Densities of states near the Fermi level of crystals that contain carbon

The following table gives calculated densities of states near the Fermi level for 8 crystals that contain carbon. The calculations used r2SCAN and were carried out in the unnamed plane-wave code. Keep in mind that the geometries come from an earlier relaxation with PBE. The mean atomic mass is listed for reference only. It is taken from the formula and was not calculated. These results do not establish that each crystal can be made. Some of them exist only as calculated structures.

| crystal | structure | mean atomic mass (u) | DOS within 0.2 eV of the Fermi level (states/eV per atom) |
|---|---|---|---|
| Si3GeSnC3 | P3m1 | 39.0 | 0.14 |
| Hf2TiWC4 | C2/m | 79.6 | 0.29 |
| Ta3CN2 | Amm2 | 97.1 | 0.21 |
| Ta4NbC5 | C2/m | 87.7 | 0.32 |
| ZrHf3CN3 | Amm2 | 85.1 | 0.27 |
| Ge3C | P-6m2 | 57.5 | 0.22 |
| Si2Ge3Sn2C | Cm | 65.4 | 0.15 |
| ZrHf3As3C | Amm2 | 107.9 | 0.35 |

Of the crystals listed, ZrHf3As3C has the highest density of states near the Fermi level (0.35 states/eV per atom) and Si3GeSnC3 has the lowest density of states near the Fermi level (0.14 states/eV per atom). Sorting by mean atomic mass and by density of states near the Fermi level gives broadly similar orders, since crystals with a higher mean atomic mass tend to have a higher density of states near the Fermi level.

Ta3CN2 and Hf2TiWC4 go against this tendency. The mean atomic mass of Ta3CN2 (97.1 u) is higher than that of Hf2TiWC4 (79.6 u), yet its density of states near the Fermi level (0.21 states/eV per atom) is lower than the density of states near the Fermi level of Hf2TiWC4 (0.29 states/eV per atom). Group the rows into the 3 crystals that contain germanium and the rest. The first group has a mean density of states near the Fermi level of 0.17 states/eV per atom, the second a mean of 0.29 states/eV per atom.